Using GPAW and LDA, we obtained the lattice parameter a and formation energy of 18 crystals with the zinc-blende structure, listed in the table that follows. The mean atomic mass in the table is not a calculated quantity. It follows directly from the chemical formula.

```
crystal,mean atomic mass (u),a (Å),formation energy (eV/atom)
GaS,50.89,5.73,-0.2547
BN,12.41,3.58,-1.5724
NbN,53.46,4.67,-1.0824
InN,64.41,4.93,-0.1713
GeS,52.34,5.92,0.0290
AlN,20.49,4.35,-1.6718
GaN,41.87,4.52,-0.7085
HgO,108.29,5.14,-0.4114
VN,32.47,4.35,-1.1529
CuS,47.80,5.08,-0.3069
ZrN,52.62,4.88,-1.7546
CdO,64.20,4.98,-1.1694
ZrCl,63.34,5.63,-0.4917
MoN,54.98,4.56,-0.4249
TiC,29.94,4.65,-0.1196
PtGe,133.86,5.50,-0.1176
GeSn,95.67,6.05,0.0275
CoN,36.47,4.17,-0.2123
```

Crystals with a larger lattice parameter a tend to have a higher mean atomic mass as well, though not necessarily without exceptions. One exception is given by GaS and InN: the lattice parameter a is larger for GaS (5.73 Å) than for InN (4.93 Å), while the mean atomic mass is lower for GaS (50.89 u) than for InN (64.41 u). Another case runs against the tendency as well. Although the lattice parameter a of GeS (5.92 Å) is larger than that of CdO (4.98 Å), the mean atomic mass of GeS is lower than that of CdO, with 52.34 u against 64.20 u. Splitting the table, we find a mean lattice parameter a of 5.82 Å for the 3 crystals that contain germanium and of 4.75 Å for all others. In the series BN 3.58 Å, AlN 4.35 Å, GaN 4.52 Å, InN 4.93 Å, where only one element changes down its group, the lattice parameter a increases step by step.